Crystals of space group Fmm2: calculated Poisson's ratio, lattice parameter c and Young's modulus

Calculations with VASP 6.6.1 at the PBEsol level supply the Poisson's ratio, lattice parameter c and Young's modulus of the 11 crystals of space group Fmm2 assembled in the table.

```
crystal       Poisson's ratio  c (Å)  Young's modulus (GPa)
GaAgHg2Se2S2            0.371  11.47                  46.14
MgCu2SiSe2S2            0.341  10.43                  71.59
Na4Mg2Se3S              0.309  13.21                  28.22
Na4Mg2SeS3              0.297  12.90                  32.39
Si3Pb                   0.295  10.41                  75.19
Si2GeSn                 0.286  10.33                  82.73
Si3Sn                   0.280  10.16                  91.62
Si3Ge                   0.269   9.55                 110.48
Mg6SbAs2P               0.265  12.64                  65.12
Cs2TeBr3Cl3             0.261  10.71                  15.75
Al2B2P3N                0.256   9.77                 202.71
```

In most of these crystals a higher Young's modulus is matched by a smaller lattice parameter c, although this holds as a tendency rather than a rule. One departure from the trend concerns Na4Mg2SeS3 and Cs2TeBr3Cl3. Although the Young's modulus of Na4Mg2SeS3 is higher, at 32.39 GPa compared with 15.75 GPa, its lattice parameter c is larger, 12.90 Å against 10.71 Å.